## Density of states near the Fermi level and Fermi velocity of crystals that contain gallium

Using LDA as implemented in SIESTA 5.4.2, we computed the density of states near the Fermi level and Fermi velocity of 12 crystals that contain gallium, and the table shows them side by side. These calculations start from structures that had already been relaxed with PBE. One column stands apart: the mean atomic mass follows from the composition, not from the calculations.

```
crystal	structure	DOS within 0.2 eV of the Fermi level (states/eV per atom)	mean atomic mass (u)	mean Fermi velocity (×10⁵ m/s)
GaCo	CsCl type	0.664	64.3	2.50
Ti2AlGa	Pmmm	0.849	48.1	3.23
Ti2AlGa	P4/mmm	0.821	48.1	3.48
Sc2GaPt	Heusler	0.618	88.7	4.64
GaRu	CsCl type	0.929	85.4	4.71
AlGaAsN	R3m	0.156	46.4	4.79
NbGaGeC	R3m	0.433	61.8	6.03
GaNi	CsCl type	0.464	64.2	6.61
GaPb	I-4m2	0.605	138.5	10.08
GaSn	NiAs type	0.438	94.2	10.79
GaSn	I-4m2	0.530	94.2	10.98
Zn3Ga	Immm	0.285	66.5	13.19
```

No other crystal in the table reaches the density of states near the Fermi level of GaRu, 0.929 states/eV per atom, and none falls below that of AlGaAsN, 0.156 states/eV per atom. Crystals with a higher density of states near the Fermi level tend to have a lower Fermi velocity. GaSn (I-4m2) and AlGaAsN do not fit the pattern. The density of states near the Fermi level of GaSn (I-4m2), 0.530 states/eV per atom, is higher than that of AlGaAsN, 0.156 states/eV per atom, but its Fermi velocity is higher: 10.98 ×10⁵ m/s versus 4.79 ×10⁵ m/s. The density of states near the Fermi level of NbGaGeC is 0.433 states/eV per atom, almost that of GaSn (NiAs type), 0.438 states/eV per atom. Their Fermi velocities, 6.03 ×10⁵ m/s and 10.79 ×10⁵ m/s, are clearly apart.